# Films that contain cadmium: electron affinity, surface energy and mean nearest-neighbour distance

This memo reports electron affinity, surface energy and mean nearest-neighbour distance for 17 films that contain cadmium. All values come from PBEsol calculations in Quantum ESPRESSO 7.5.

| crystal | crystal structure | film | electron affinity (eV) | surface energy (J/m²) | mean nearest-neighbour distance (Å) |
|---|---|---|---|---|---|
| CdHg4Te5(11-20) | R3m | 9.2 Å | 4.2 | 0.188 | 2.7683 |
| Cd2HgTe2Se(11-20) | P3m1 | 4.5 Å | 3.7 | 0.200 | 2.6619 |
| Cd3HgTe3Se(11-20) | R3m | 4.5 Å | 3.6 | 0.206 | 2.6846 |
| Cd2PCl(11-20) | P3m1 | 8.6 Å | 4.5 | 0.214 | 2.4891 |
| CdHg2S3(11-20) | P3m1 | 4.2 Å | 4.2 | 0.241 | 2.4513 |
| Cd3TeSe2(10-10) | P6_3mc | 7.6 Å | 4.3 | 0.250 | 2.6214 |
| Cd2AsBr(11-20) | P3m1 | 4.2 Å | 4.2 | 0.270 | 2.6439 |
| Cd5Te4Se(100) | I-4m2 | 9.1 Å | 4.0 | 0.272 | 2.7233 |
| ZnCd3Se4(11-20) | P3m1 | 8.4 Å | 4.2 | 0.276 | 2.5176 |
| Zn4CdTe5(11-20) | R3m | 8.7 Å | 3.5 | 0.295 | 2.6123 |
| Cd2SeS(11-20) | P3m1 | 4.2 Å | 3.8 | 0.300 | 2.4801 |
| Zn4CdSe5(100) | I-4m2 | 4.0 Å | 3.5 | 0.325 | 2.3855 |
| MgCd4Te2Se3(11-20) | R3m | 6.6 Å | 3.9 | 0.338 | 2.6197 |
| MgCd3Se2S2(010) | Cm | 4.2 Å | 3.8 | 0.354 | 2.4499 |
| NaLaCd4P4(100) | P2/m | 14.0 Å | 3.4 | 0.536 | 2.6309 |
| Zn3CdO4(010) | Cm | 5.0 Å | 4.6 | 0.942 | 1.9272 |
| MgZn2CdO4(11-20) | P3m1 | 5.0 Å | 4.2 | 1.015 | 1.9301 |

CdHg4Te5(11-20) tops the table in mean nearest-neighbour distance with 2.7683 Å. Zn3CdO4(010) sits at the bottom with 1.9272 Å. In general, where the mean nearest-neighbour distance is larger, the surface energy is lower. Compare NaLaCd4P4(100) and CdHg2S3(11-20). The mean nearest-neighbour distance of NaLaCd4P4(100) is larger, 2.6309 Å against 2.4513 Å, yet its surface energy of 0.536 J/m² is higher than the 0.241 J/m² of CdHg2S3(11-20). Cd2HgTe2Se(11-20) and NaLaCd4P4(100) agree closely in mean nearest-neighbour distance at 2.6619 Å and 2.6309 Å, but their surface energies of 0.200 J/m² and 0.536 J/m² are clearly apart.